Density of states near the Fermi level, change in volume per atom and distance to the site's neighbours across a set of point defects in crystals that contain carbon

The table lists the density of states near the Fermi level, change in volume per atom and distance to the site's neighbours of 10 point defects in crystals that contain carbon, all calculated with PBE in Quantum ESPRESSO.

| crystal | crystal structure | defect | DOS within 0.4 eV of the Fermi level (states/eV per atom) | change in volume (%) | mean distance to neighbours (Å) |
|---|---|---|---|---|---|
| NbSiC2 | P3m1 | 5.56% N | 0.38 | -0.41 | 2.0251 |
| Ta6CN2 | P-31m | O-doped, cell of 27 atoms | 0.35 | 0.22 | 2.2075 |
| Ta5VC6 | P-3m1 | 6.67% W | 0.38 | -0.39 | 2.2188 |
| Ti5Al2C3 | R-3m | 6.67% Nb | 0.36 | 0.54 | 2.2229 |
| Sc3PbC | P4/mmm | 25% N, −1.5% biaxial strain in the (001) plane | 0.52 | -0.51 | 2.2490 |
| Hf2Al4C5 | R-3m | 25% In | 0.13 | 5.82 | 2.2816 |
| Zr2Hf2WC5 | R-3m | 20% N | 0.26 | -1.41 | 2.3240 |
| Zr2Hf3C5 | R-3m | Sc-doped, cell of 30 atoms | 0.17 | 0.05 | 2.3549 |
| ZrVCN | P3m1 | 25% P | 0.62 | 7.27 | 2.3835 |
| Zr2HfCN2 | Imm2 | 25% Cl | 0.29 | 9.04 | 2.6186 |

Of all entries, ZrVCN with 25% P shows the highest density of states near the Fermi level and Hf2Al4C5 with 25% In the lowest, with 0.62 states/eV per atom and 0.13 states/eV per atom respectively. In this table, the distance to the site's neighbours and the density of states near the Fermi level show no clear relation. Of the entries, 4 contain hafnium, and their mean density of states near the Fermi level is 0.21 states/eV per atom, compared with 0.43 states/eV per atom for the remaining crystals.